## Maximum atomic spin moment and density for a set of crystals that contain platinum

This table covers 7 crystals that contain platinum. The columns give maximum atomic spin moment and density, calculated with LDA using VASP.

\begin{tabular}{lrr}
\hline
crystal & max. spin moment of an atom (μB) & density (g/cm³) \\
\hline
FeNiPtIr (P2/m) & 2.478 & 16.432 \\
Fe4CoNiPt2 (R3m) & 2.781 & 12.646 \\
MnGaAgPt (F-43m) & 3.416 & 12.351 \\
FePd3Pt4 (P-4m2) & 3.027 & 16.896 \\
Ni3Pt (Cu3Au type) & 0.531 & 13.584 \\
Fe2Ni9Pt (P4/mmm) & 2.664 & 10.871 \\
Fe5Co6Pt (Pmmm) & 2.588 & 10.526 \\
\hline
\end{tabular}

Of all entries, FePd3Pt4 has the highest density (16.896 g/cm³). Fe5Co6Pt has the lowest (10.526 g/cm³). In these data, the maximum atomic spin moment does not follow the density in any clear way.